The table lists distance to the site's neighbours and change in volume per atom for 15 point defects in crystals that contain gallium, calculated with PBEsol in the unnamed plane-wave code.

```
crystal,crystal structure,defect,mean distance to neighbours (Å),change in volume (%)
Al2GaCo3,P4/mmm,"Hg-doped, cell of 24 atoms",2.5577,2.6
Cs2LiGaH4F2,C2/m,"Ti-doped, cell of 40 atoms",1.8878,2.6
GaFeCo2,Heusler,"Ir-doped, cell of 32 atoms",2.5156,1.6
Y2ScGaN4,R3m,"Sr-doped, cell of 32 atoms",2.4804,1.4
GaIn3BiAs3,Amm2,"Se-doped, cell of 32 atoms",2.7558,1.2
Nb2GaC,P6_3/mmc,"Sn-doped, cell of 32 atoms",2.9985,1.2
GaCuSe2,I-42d,"Cl-doped, cell of 40 atoms",2.5494,1.0
AlGaInSb2P,C222_1,"Si-doped, cell of 24 atoms",2.6142,0.6
Al6GaP7,Cm,"Ti-doped, cell of 42 atoms",2.4077,0.4
AlGaIn2Sb4,P3m1,"Mg-doped, −2.4% biaxial strain in the (0001) plane, cell of 32 atoms",2.7302,0.2
Ga5InAs6,Pm,"Ge-doped, cell of 48 atoms",2.4224,0.0
GaIn4Sb5,R3m,"Cd-doped, cell of 30 atoms",2.7708,-0.4
Ga2AsN,R3m,"C-doped, cell of 28 atoms",2.0455,-0.6
GaInTe2,Pm,16.7% Cd,2.9873,-0.7
GaMo2C,P6_3/mmc,"V-doped, cell of 32 atoms",2.0155,-0.7
```

The distance to the site's neighbours varies without clear regard to the change in volume per atom.